## Results for crystals that contain aluminium: volume per atom and density

Here we summarize PET-OMAD-S+D3(BJ) calculations in UPET of the volume per atom and density for 8 crystals that contain aluminium. Note that the mean atomic mass comes from the formula alone, not from the calculations.

| crystal | volume per atom (Å³) | density (g/cm³) | mean atomic mass (u) |
|---|---|---|---|
| AlB5N6 (P31m) | 6.47 | 3.53 | 13.8 |
| Al3In2BN6 (Cm) | 10.87 | 5.16 | 33.8 |
| Ga3AlN4 (Pm) | 10.96 | 5.53 | 36.5 |
| Y3Sc2Al6InN12 (P31m) | 12.99 | 4.27 | 33.4 |
| Al2O3 (P6_1) | 11.91 | 2.84 | 20.4 |
| AlInBiP (Pm) | 27.23 | 5.82 | 95.4 |
| AlInO3 (R3c) | 10.02 | 6.29 | 38.0 |
| YAl2In2N5 (Cm) | 13.38 | 5.49 | 44.3 |

Of all the crystals listed, AlInO3 has the highest density (6.29 g/cm³) and Al2O3 the lowest (2.84 g/cm³). Crystals with a higher density mostly have a higher mean atomic mass as well, though the trend is not strict.

The trend does not hold for AlB5N6 and Al2O3. With 3.53 g/cm³ against 2.84 g/cm³, AlB5N6 has the higher density, and still its mean atomic mass, at 13.8 u, is lower than that of Al2O3, at 20.4 u. The atoms of Al2O3 are heavier, yet it is the less dense of the two. The reason is that they take up more room: 11.91 Å³ per atom against 6.47 Å³ for AlB5N6. The 5 crystals that contain indium have a mean density of 5.41 g/cm³, and the others one of 3.97 g/cm³.